## Computed mean nearest-neighbour distance and surface energy of films with (001) faces

Below are the mean nearest-neighbour distance and surface energy of 12 films with (001) faces. All values were calculated at the MACE-MPA-0 level with MACE.

\begin{tabular}{lrrrr}
\hline
crystal & crystal structure & film & mean nearest-neighbour distance (Å) & surface energy (J/m²) \\
\hline
PbSe(001) & rock salt & 9.3 Å & 3.02 & 0.219 \\
PtBiTe(001) & P2\_13 & 13.5 Å & 2.74 & 0.358 \\
YBi(001) & rock salt & 19.0 Å & 3.13 & 0.465 \\
MgO(001) & rock salt & 8.5 Å & 2.12 & 0.741 \\
CaSi(001) & Cmcm & 7.7 Å & 2.72 & 0.827 \\
Au8Pt(001) & I4/mmm & 4.1 Å & 2.83 & 0.994 \\
YSc4N5(001) & I4/m & 6.8 Å & 2.21 & 1.228 \\
AlN(001) & rock salt & 10.1 Å & 2.00 & 1.266 \\
Al3Ni2Rh(001) & C2/m & 6.2 Å & 2.48 & 1.450 \\
CoCu3(001) & C2/c & 5.3 Å & 2.45 & 1.601 \\
Fe(001) & fcc & 8.5 Å & 2.44 & 2.257 \\
FeB(001) & Pnma & 4.0 Å & 1.88 & 2.809 \\
\hline
\end{tabular}

On the whole, the surface energy runs against the mean nearest-neighbour distance: where the mean nearest-neighbour distance is larger, the surface energy is usually lower. One departure from the trend: Al3Ni2Rh(001) has a larger mean nearest-neighbour distance than MgO(001) (2.48 Å versus 2.12 Å), while its surface energy is higher (1.450 J/m² versus 0.741 J/m²). Likewise, Fe(001) has a larger mean nearest-neighbour distance than AlN(001) (2.44 Å compared with 2.00 Å), while the surface energy of Fe(001), 2.257 J/m², is higher than the 1.266 J/m² found for AlN(001).